# Calculated lattice parameters a of crystals with the rock-salt structure

Calculations with PBEsol in VASP 6.6.1 gave the lattice parameters a of 14 crystals with the rock-salt structure, which are listed in the table. The mean atomic mass column followed directly from each formula and was not calculated.

```
crystal  mean atomic mass (u)  a (Å)
HF                       10.0   3.44
NaH                      12.0   4.80
NaB                      16.9   5.29
SiC                      20.0   4.04
TiSi                     38.0   5.04
LiBr                     43.4   5.41
AlRu                     64.0   4.93
LaP                      84.9   5.98
MoSe                     87.5   5.15
HfN                      96.2   4.49
EuSe                    115.5   6.01
PbS                     119.6   5.90
TlCl                    119.9   6.33
BaTe                    132.5   6.97
```

The largest lattice parameter a in the table belonged to BaTe (6.97 Å), the smallest to HF (3.44 Å). The mean atomic mass mostly rose with the lattice parameter a across the table. Against this, NaB had a larger lattice parameter a than HfN (5.29 Å and 4.49 Å), while its mean atomic mass was lower (16.9 u and 96.2 u).